For 10 sulfur-doped crystals, the substitution energy, density of states near the Fermi level and change in volume per atom were calculated with r2SCAN, using the unnamed code. The results are collected in the following table.

\begin{tabular}{lrrrrr}
\hline
crystal & crystal structure & defect & substitution energy (eV) & DOS within 0.4 eV of the Fermi level (states/eV per atom) & change in volume (\%) \\
\hline
TaNbN2 & Imm2 & S-doped, cell of 32 atoms & 2.6 & 0.1 & 2.7 \\
Ta4N5 & I4/m & S-doped, cell of 36 atoms & 2.6 & 0.2 & 2.4 \\
Hf3NbC4 & R-3m & S-doped, cell of 32 atoms & -0.3 & 0.2 & 2.4 \\
Ti6C5N & C2/m & S-doped, cell of 36 atoms & 0.1 & 0.2 & 2.7 \\
Nb2AsP & Imm2 & S-doped, cell of 36 atoms & -0.9 & 0.3 & -0.6 \\
Ta4NbC4 & I4/m & S-doped, cell of 36 atoms & 1.7 & 0.3 & 2.2 \\
Nb4VSe8 & P6\_3/mmc & S-doped, cell of 26 atoms & -0.4 & 0.3 & -0.3 \\
HfNb3C2N2 & P-6m2 & S-doped, cell of 32 atoms & 2.5 & 0.4 & 3.1 \\
InSb & Cmcm & S-doped, cell of 24 atoms & -0.9 & 0.4 & -0.9 \\
Zr6CN3 & R3 & S-doped, cell of 30 atoms & 0.8 & 0.5 & 2.8 \\
\hline
\end{tabular}

Of all the crystals listed, S-doped HfNb3C2N2 had the largest change in volume per atom and S-doped InSb the smallest. As a tendency, the substitution energy increased along with the change in volume per atom across the table.

One exception was S-doped Zr6CN3: its change in volume per atom was larger than that of S-doped Ta4N5 (2.8 % against 2.4 %), yet its substitution energy, 0.8 eV, was lower than the 2.6 eV of S-doped Ta4N5. A further exception was S-doped Ti6C5N. Its change in volume per atom (2.7 %) was larger than that of S-doped Ta4NbC4 (2.2 %), yet its substitution energy (0.1 eV) was lower than the 1.7 eV found for S-doped Ta4NbC4. Crystals that contain nitrogen, of which there were 5, had a mean change in volume per atom of 2.7 %, compared with 0.6 % for all others.